For 8 crystals of three elements the table gives band gaps. The numbers were calculated with HSE06+D3(BJ)-ATM, run in the unnamed code. Structure relaxation was done first, with PBEsol, and the values here build on those structures. Unlike the other columns, the mean atomic mass is fixed by the formula rather than calculated.

```
crystal   structure  mean atomic mass (u)  band gap (eV)
Zr2SnO6          C2                    44           5.44
Nb2Hg2O7      Fd-3m                    64           2.09
MgZnSe2         R3m                    62           2.76
Cd5HgS6        P3m1                    80           1.70
LiBiSe3        R-3c                    91           0.00
Mg4As2S       P-6m2                    40           1.31
Mg4As2Te      P-6m2                    54           1.48
Mg4As2Se      P-6m2                    47           1.31
```

The largest band gap belongs to Zr2SnO6, at 5.44 eV, and the smallest band gap to LiBiSe3, at 0.00 eV. Plot band gap against mean atomic mass for this set and you get a scatter without an obvious trend.